The values of formation energy, Poisson's ratio and maximum zone-centre phonon frequency without LO shift in the table come from LDA calculations in GPAW on 7 crystals of space group R-3m. We derive the mean atomic mass from the formula, not from the calculations.

```
crystal	formation energy (eV/atom)	Poisson's ratio	mean atomic mass (u)	max. phonon at Γ, no LO shift (cm⁻¹)
LiAlTe2	-0.6331	0.210	72	348.9
RbScSe2	-1.6564	0.249	72	275.8
NaTlF4	-2.3558	0.328	51	452.7
LiAlSe2	-1.0645	0.206	48	413.5
NaYF4	-3.8912	0.259	31	468.9
KScO2	-3.1365	0.242	29	539.1
LiAlS2	-1.3905	0.204	25	474.1
```

- At 0.328, the Poisson's ratio of NaTlF4 exceeds that of every other crystal here, and at 0.204, the Poisson's ratio of LiAlS2 falls below all the rest.
- Crystals with a higher Poisson's ratio mostly have a lower formation energy.
- LiAlTe2 and LiAlS2 run against this tendency: LiAlTe2 has the higher Poisson's ratio of the two (0.210 against 0.204), yet its formation energy, −0.6331 eV/atom, is higher than that of LiAlS2, −1.3905 eV/atom.
- Splitting the table, we find a mean Poisson's ratio of 0.207 for the 3 crystals that contain lithium and of 0.270 for all others.